# Elastic constant C12 and minimum optical phonon frequency of crystals of two elements

Below you find the elastic constant C12 and minimum optical phonon frequency of 7 crystals of two elements. None of these values were measured. They were calculated with LDA in SIESTA.

| crystal | C12 (GPa) | min. optical phonon at Γ (cm⁻¹) |
|---|---|---|
| InSe (R3m) | 26 | 40 |
| GaAs (wurtzite) | 48 | 55 |
| PtPb2 (fluorite) | 70 | 101 |
| RhW (P4/mmm) | 121 | 140 |
| MoN (WC type) | 203 | 521 |
| NiRu (P4/mmm) | 228 | 183 |
| TaN (NiAs type) | 252 | 126 |

The elastic constant C12 is highest for TaN. Its value is 252 GPa. The elastic constant C12 is lowest for InSe. Its value is 26 GPa. A pattern appears when we sort by elastic constant C12. As the elastic constant C12 becomes higher, the minimum optical phonon frequency mostly becomes higher. Some crystals may break the pattern. Not every crystal follows this trend. Compare TaN with MoN. TaN has the higher elastic constant C12 of the two, 252 GPa against 203 GPa. Yet its minimum optical phonon frequency is lower, 126 cm⁻¹ against 521 cm⁻¹.